A computational survey of net spin moment per atom and formation energy in crystals of space group C222 that contain nickel

Calculated values of the net spin moment per atom and formation energy are presented for 9 crystals of space group C222 that contain nickel. The calculations were carried out with VASP at the PBEsol level. The column for mean atomic mass is taken from the formula and is not a result of the calculations.

\begin{tabular}{lrrr}
\hline
crystal & net moment per atom (μB) & mean atomic mass (u) & formation energy (eV/atom) \\
\hline
Nb2Co2NiPtSi4 & 0.054 & 67 & -0.61 \\
Fe5Ni3 & 1.806 & 57 & 0.03 \\
Zr2CoNi3Si4 & 0.089 & 53 & -0.89 \\
Mg12Co5Ni & 0.237 & 36 & 0.04 \\
MnFe2Ni5 & 1.423 & 58 & -0.01 \\
Co2NiCu2Ru3 & 0.304 & 76 & 0.22 \\
ZrHfCo2Ni2Si4 & 0.099 & 62 & -0.84 \\
Hf2CoNi3Si4 & 0.078 & 70 & -0.83 \\
Mg4CoNi & 0.116 & 36 & -0.02 \\
\hline
\end{tabular}

Values of the net spin moment per atom range from 0.054 μB for Nb2Co2NiPtSi4 to 1.806 μB for Fe5Ni3. In broad terms, the formation energy tends to be higher where the net spin moment per atom is larger.

Fe5Ni3 and Co2NiCu2Ru3 run counter to this tendency. The net spin moment per atom of Fe5Ni3 (1.806 μB) exceeds that of Co2NiCu2Ru3 (0.304 μB), whereas the formation energy of Fe5Ni3 (0.03 eV/atom) is lower than that of Co2NiCu2Ru3 (0.22 eV/atom). Averaged over the 4 crystals that contain silicon, the net spin moment per atom is 0.080 μB. For the other crystals the mean is 0.777 μB.